The formation energy, maximum zone-centre phonon frequency without LO shift, density of states near the Fermi level and volume per atom in this table belong to 11 crystals of two elements and result from calculations with LDA in CP2K.

```
crystal     structure  formation energy (eV/atom)  max. phonon at Γ, no LO shift (cm⁻¹)  DOS within 0.2 eV of the Fermi level (states/eV per atom)  volume per atom (Å³)
Al2Ni    antifluorite                     -0.4545                                312.16                                                       0.42                  14.3
CoBi        NiAs type                      0.2844                                222.62                                                       0.86                  17.9
RbC8           P6/mmm                     -0.0449                               1416.74                                                       0.23                  13.0
GePb3            P2/m                      0.1273                                152.16                                                       0.53                  26.5
Si5Pb            P3m1                      0.1946                                487.73                                                       0.11                  21.9
In4C3            R-3m                      1.0547                                555.75                                                       0.05                  16.4
TiSi2            Fddd                     -0.6243                                445.99                                                       0.35                  13.5
HgS         rock salt                     -0.1826                                155.46                                                       0.45                  19.9
YSe         rock salt                     -1.9406                                222.20                                                       0.46                  22.4
CoSi2        fluorite                     -0.5137                                347.18                                                       0.33                  12.2
BP               Fmm2                      0.0174                                989.54                                                       0.03                  15.9
```

Of all entries, RbC8 shows the highest maximum zone-centre phonon frequency without LO shift (1416.74 cm⁻¹) and GePb3 the lowest (152.16 cm⁻¹). Sort the table by maximum zone-centre phonon frequency without LO shift, and the density of states near the Fermi level mostly decreases along it. CoBi and HgS go against the tendency. The maximum zone-centre phonon frequency without LO shift of CoBi is higher (222.62 cm⁻¹, compared with 155.46 cm⁻¹), and still its density of states near the Fermi level is higher: 0.86 states/eV per atom compared with 0.45 states/eV per atom. RbC8 likewise departs from the pattern when you set it beside In4C3. Its maximum zone-centre phonon frequency without LO shift is higher (1416.74 cm⁻¹ versus 555.75 cm⁻¹), but its density of states near the Fermi level is higher, with 0.23 states/eV per atom against 0.05 states/eV per atom. CoBi and YSe have nearly the same maximum zone-centre phonon frequency without LO shift (222.62 cm⁻¹ and 222.20 cm⁻¹) but clearly different densities of states near the Fermi level: 0.86 states/eV per atom and 0.46 states/eV per atom.